# Minimum optical phonon frequency and formation energy of crystals of space group P6_3/mmc that contain oxygen

We calculated the minimum optical phonon frequency and formation energy of 10 crystals of space group P6_3/mmc that contain oxygen with MACE-MPA-0, using MACE 0.3.16, and collected the results in the table. The formula alone determines the mean atomic mass, so that column is not a result of the calculations.

| crystal | min. optical phonon at Γ (cm⁻¹) | formation energy (eV/atom) | mean atomic mass (u) |
|---|---|---|---|
| ScAlO3 | -95 | -3.035 | 24.0 |
| YGaO3 | 80 | -2.869 | 41.3 |
| Ba3Nb2PbO9 | -135 | -2.713 | 63.3 |
| CuScO2 | 40 | -2.512 | 35.1 |
| AlCuO2 | 74 | -2.206 | 30.6 |
| LiInO2 | -147 | -1.751 | 38.4 |
| GaAgO2 | 48 | -1.375 | 52.4 |
| GaPbO2 | -102 | -1.071 | 77.2 |
| PbSbO2 | -43 | -0.913 | 90.2 |
| LiAgO | 49 | -0.845 | 43.6 |

In this table, minimum optical phonon frequency and mean atomic mass show no clear relation. A negative value in this phonon table marks an imaginary frequency, and an imaginary frequency means the structure is unstable in this form.